Computed outward shift of the neighbours and maximum shift of a host atom of selected point defects in crystals that contain germanium

The table lists the outward shift of the neighbours and maximum shift of a host atom of 8 point defects in crystals that contain germanium, calculated with GFN1-xTB in tblite.

```
crystal    crystal structure                                                                              defect  mean outward shift of neighbours (Å)  max. shift of a host atom (Å)
SiGe4Sn                   Cm                                   Sn-on-Ge antisite (site 8 of 8), cell of 36 atoms                                  0.14                           0.15
Si3Ge4Sn3                 Cm                   Sn-on-Ge antisite (next to 2 Ge, 1 Si and 1 Sn), cell of 30 atoms                                  0.14                           0.22
Si4GeSn3                P3m1                                          Si vacancy (site 3 of 4), cell of 31 atoms                                 -0.48                           1.61
Ge3Sn                    R3m                         Sn-on-Ge antisite (next to 3 Ge and 1 Sn), cell of 28 atoms                                  0.14                           0.15
GeSn                    Pmma                                                 Sn-on-Ge antisite, cell of 32 atoms                                  0.16                           0.17
Si3Ge2Sn                P3m1                                                 Ge-on-Sn antisite, cell of 24 atoms                                 -0.14                           0.17
Si5Ge4Sn3               P3m1                                   Si-on-Ge antisite (site 2 of 4), cell of 36 atoms                                 -0.04                           0.05
SiGe3                   R-3m  Ge vacancy (site 2 of 3), +1% biaxial strain in the (0001) plane, cell of 31 atoms                                 -0.10                           0.15
```

Values of the maximum shift of a host atom range from 0.05 Å for the Si-on-Ge antisite in Si5Ge4Sn3 to 1.61 Å for the Si vacancy in Si4GeSn3. Within this set, the outward shift of the neighbours cannot be inferred from the maximum shift of a host atom, as no clear relation between them is seen.